Calculated density of states near the Fermi level and formation energy for crystals of space group P4mm that contain scandium

For 8 crystals of space group P4mm that contain scandium I calculated the density of states near the Fermi level and formation energy with PBEsol, using VASP 6.6.1, and collected the results below. Mean atomic mass comes from the formula alone, not from the calculations.

```
crystal    DOS within 0.2 eV of the Fermi level (states/eV per atom)  mean atomic mass (u)  formation energy (eV/atom)
PrScZnAg                                                         2.6                    90                      −0.248
LiSc                                                             1.2                    26                       0.123
ScMnCoMo                                                         0.9                    64                      −0.043
ScZrMnCo                                                         0.8                    63                      −0.172
ScCoBC                                                           0.6                    32                      −0.313
ScTaMnCo                                                         0.5                    85                      −0.232
Sc2CoNiO6                                                        0.4                    30                      −1.969
ScNiO3                                                           0.3                    30                      −1.919
```

The highest density of states near the Fermi level belongs to PrScZnAg (2.6 states/eV per atom), the lowest to ScNiO3 (0.3 states/eV per atom). On the whole, density of states near the Fermi level goes up with formation energy: where the formation energy is higher, the density of states near the Fermi level tends to be higher too. ScMnCoMo and PrScZnAg go against this. ScMnCoMo has the higher formation energy of the two (−0.043 eV/atom against −0.248 eV/atom), yet its density of states near the Fermi level is lower: 0.9 states/eV per atom against 2.6 states/eV per atom. For the 5 crystals that contain cobalt, the density of states near the Fermi level averages 0.6 states/eV per atom. The others average 1.4 states/eV per atom.